Below are the Debye temperature, shear modulus, elastic constant C12 and longitudinal speed of sound of 11 crystals that contain lanthanum. These were computed, not measured. We used PET-MAD-S 1.6 as run in UPET 0.3.1.

| crystal | elastic Debye temperature (K) | shear modulus (GPa) | C12 (GPa) | longitudinal speed of sound (km/s) |
|---|---|---|---|---|
| CaLa2Se4 (I-42d) | 253 | 29.47 | 24 | 4.076 |
| La2BiTe (I4_1/amd) | 174 | 21.17 | 14 | 3.263 |
| Cs2LaAgCl6 (Fm-3m) | 162 | 8.81 | 16 | 3.138 |
| La2TiMoN4 (P-6m2) | 527 | 107.31 | 95 | 6.560 |
| La3AlN (Pm-3m) | 305 | 43.90 | 34 | 4.602 |
| LaSb (rock salt) | 222 | 29.90 | 12 | 3.749 |
| LaPd2Sn (P4/mmm) | 162 | 16.15 | 81 | 3.368 |
| LaYSb2 (P4/mmm) | 236 | 31.22 | 54 | 4.038 |
| La2InAu2Ge (P3m1) | 183 | 24.26 | 76 | 3.334 |
| La4Bi3Sb (Pm-3m) | 181 | 24.44 | 10 | 3.133 |
| LaSe (rock salt) | 249 | 33.09 | 28 | 4.357 |

The shear modulus ranged from 8.81 GPa for Cs2LaAgCl6 to 107.31 GPa for La2TiMoN4. A higher shear modulus generally went with a higher Debye temperature. This was a tendency, not a strict rule. The tendency failed for LaYSb2 and CaLa2Se4. LaYSb2 had a higher shear modulus (31.22 GPa against 29.47 GPa). But its Debye temperature of 236 K was lower than the 253 K of CaLa2Se4.